### Density and mean nearest-neighbour distance across a set of crystals of space group P4/nmm

For this exercise we calculated the density and mean nearest-neighbour distance of 10 crystals of space group P4/nmm with PBEsol, using the unnamed code, and collected the results in the table. The column with the mean atomic mass comes straight from the formula, not from the calculations.

| crystal | density (g/cm³) | mean nearest-neighbour distance (Å) | mean atomic mass (u) |
|---|---|---|---|
| KLaTiO4 | 4.928 | 2.1082 | 41 |
| KLiSe | 2.913 | 2.8483 | 42 |
| LiCuS | 4.055 | 2.3839 | 34 |
| ErS2 | 6.902 | 2.7046 | 77 |
| CaZnBiF | 6.792 | 2.5829 | 83 |
| CoCu4Ag2Rh | 10.148 | 2.5800 | 79 |
| Sr2FeClO3 | 4.879 | 2.2387 | 45 |
| NaHgP | 6.412 | 2.7846 | 85 |
| ScTiN2 | 4.942 | 2.1069 | 30 |
| InSb | 7.135 | 3.0011 | 118 |

The mean nearest-neighbour distance ranges from 2.1069 Å for ScTiN2 to 3.0011 Å for InSb. In most cases, the crystal with the larger mean nearest-neighbour distance also has the higher mean atomic mass. Compare KLiSe with CaZnBiF. Although KLiSe has the larger mean nearest-neighbour distance of the two (2.8483 Å against 2.5829 Å), its mean atomic mass of 42 u is lower than the 83 u of CaZnBiF.